The volumes per atom of 7 crystals that contain titanium are shown below. They were computed with the unnamed plane-wave code at the PBEsol level. Unlike the other values, the mean atomic mass follows directly from the formula.

| crystal | structure | volume per atom (Å³) | mean atomic mass (u) |
|---|---|---|---|
| TiSiO4 | Cmmm | 9.1 | 23 |
| KLaTi2O6 | Amm2 | 11.8 | 37 |
| Ti2VMoSi4 | Pmm2 | 14.1 | 44 |
| Ti3Ni4Si | Pm | 12.6 | 51 |
| ZrHf2TiO8 | Immm | 12.0 | 52 |
| TiCu2 | Cmcm | 12.8 | 58 |
| Zr2Hf2TiSe10 | R-3m | 20.7 | 92 |

Crystals with a higher mean atomic mass mostly have a larger volume per atom as well. Compare ZrHf2TiO8 and Ti2VMoSi4. The mean atomic mass is 52 u for ZrHf2TiO8 and 44 u for Ti2VMoSi4. The volume per atom is 12.0 Å³ for ZrHf2TiO8 and 14.1 Å³ for Ti2VMoSi4. So ZrHf2TiO8 has the higher mean atomic mass but the smaller volume per atom. The 3 crystals that contain oxygen have a mean volume per atom of 11.0 Å³. The others have a mean of 15.1 Å³.